## Computed defect formation energy and density of states near the Fermi level of oxygen vacancies

We calculated the defect formation energy and density of states near the Fermi level of 9 oxygen vacancies with PBE in VASP, and the table collects the results.

```
crystal,crystal structure,defect,defect formation energy (eV),DOS within 0.4 eV of the Fermi level (states/eV per atom)
Ba2Hg3Pd7O14,C2/m,"O vacancy (site 5 of 5), cell of 25 atoms",1.5,0.264
Ba2LaCu3O7,Pmmm,"O vacancy (site 4 of 4), cell of 25 atoms",2.0,0.297
RuO2,P4_2/mnm,"O vacancy, cell of 23 atoms",2.0,0.727
MnIn2FeO6,P-6m2,"O vacancy (next to 3 Fe), cell of 29 atoms",2.8,0.286
TiIrO4,Cmmm,"O vacancy (next to 2 Ir and 1 Ti), cell of 23 atoms",3.5,0.447
BaNb2PbO6,P4/mmm,"O vacancy (site 2 of 2), cell of 29 atoms",4.9,0.322
W2SiGeO8,Pmmm,"O vacancy (next to 2 Si), cell of 35 atoms",5.2,0.330
Ti2O3,R-3c,"O vacancy, cell of 39 atoms",5.8,0.540
BaSrNb2O6,P4/mmm,"O vacancy (site 2 of 3), cell of 29 atoms",6.0,0.294
```

Knowing the defect formation energy of a crystal in this table says little about its density of states near the Fermi level. The highest defect formation energy belongs to the O vacancy in BaSrNb2O6, at 6.0 eV. The lowest belongs to the O vacancy in Ba2Hg3Pd7O14, at 1.5 eV.

All defects here carry no charge. Their energies assume that atoms are exchanged with the pure elements.